This table gives calculated density and effective electron mass for 9 crystals that contain germanium. The method is PBEsol, and the calculations were done in CP2K 2026.2. The mean atomic mass is taken from the formula of each crystal. It is not a result of the calculations.

```
crystal      structure  density (g/cm³)  electron mass (mₑ)  mean atomic mass (u)
HfGeO4           P-4m2              8.3                0.23                  52.5
HfGe2SnO8           P2              7.3                0.27                  47.5
SiGe3Sn2N8          C2              5.7                0.18                  42.5
MgCdGeSnO6          R3              6.2                0.20                  42.4
ZrGeO3            Amm2              5.0                0.54                  42.4
Si2Ge3SnN8          C2              5.2                0.26                  36.1
Zr2SiGeO8           C2              2.3                0.82                  34.3
SrAl2Ge2O8         P-3              3.6                0.43                  31.9
TiSi2GeN4O2         P1              3.3                1.90                  26.5
```

The density ranges from 2.3 g/cm³ for Zr2SiGeO8 to 8.3 g/cm³ for HfGeO4. Crystals with a higher density tend to have a higher mean atomic mass as well. MgCdGeSnO6 and SiGe3Sn2N8 go against this. Although MgCdGeSnO6 has the higher density of the two (6.2 g/cm³ and 5.7 g/cm³), its mean atomic mass of 42.4 u is lower than the 42.5 u of SiGe3Sn2N8. The lower density of SiGe3Sn2N8 comes from the space its atoms occupy. They need 12.37 Å³ each, compared with 11.43 Å³ for MgCdGeSnO6, and this outweighs their greater mass.